# Band gaps for a set of crystals that contain gallium

Calculated band gaps are given for 16 crystals that contain gallium. The calculations used r2SCAN and were run in VASP. Geometry relaxation had been carried out with PBEsol and was not repeated here. The mean atomic mass requires no calculation beyond the formula of each crystal.

| crystal | structure | mean atomic mass (u) | band gap (eV) |
|---|---|---|---|
| Sc3GaIn2N6 | P2/m | 43.19 | 1.758 |
| MnGaNi2 | I4/mmm | 60.51 | 0.000 |
| Ga4As2PN | I-4 | 59.21 | 0.815 |
| AlGaIn4P6 | P1 | 61.82 | 1.543 |
| GaInBSb3 | Imm2 | 93.44 | 0.000 |
| GaIn3BiP3 | Pmm2 | 89.51 | 0.000 |
| GaHgTe2 | R-3m | 131.38 | 0.000 |
| GaCoRe2 | Heusler | 125.27 | 0.000 |
| GaCuTeSe | P3m1 | 84.96 | 0.000 |
| ScAl4GaN6 | Cm | 25.55 | 2.707 |
| YScGaN3 | P3m1 | 40.93 | 1.206 |
| GaFeBi2O6 | R3 | 63.95 | 1.610 |
| Ga2In5As6P | R3m | 85.29 | 0.206 |
| CaGa2 | P6/mmm | 59.84 | 0.000 |
| Mg3GaInO6 | R3m | 32.13 | 2.760 |
| GaB3SbAs3 | Ima2 | 56.08 | 0.458 |

The band gap and the mean atomic mass broadly move in opposite directions: a larger band gap usually comes with a lower mean atomic mass. A counterexample is GaFeBi2O6 against GaB3SbAs3: its band gap is larger (1.610 eV against 0.458 eV), but its mean atomic mass of 63.95 u is higher than the 56.08 u of GaB3SbAs3.

Another case: with band gap values of 0.206 eV for Ga2In5As6P and 0.000 eV for MnGaNi2, Ga2In5As6P has the larger band gap, while its mean atomic mass of 85.29 u is higher than the value of 60.51 u found for MnGaNi2. Averaged over the 3 crystals that contain scandium, the band gap is 1.890 eV, against 0.569 eV for the remaining crystals.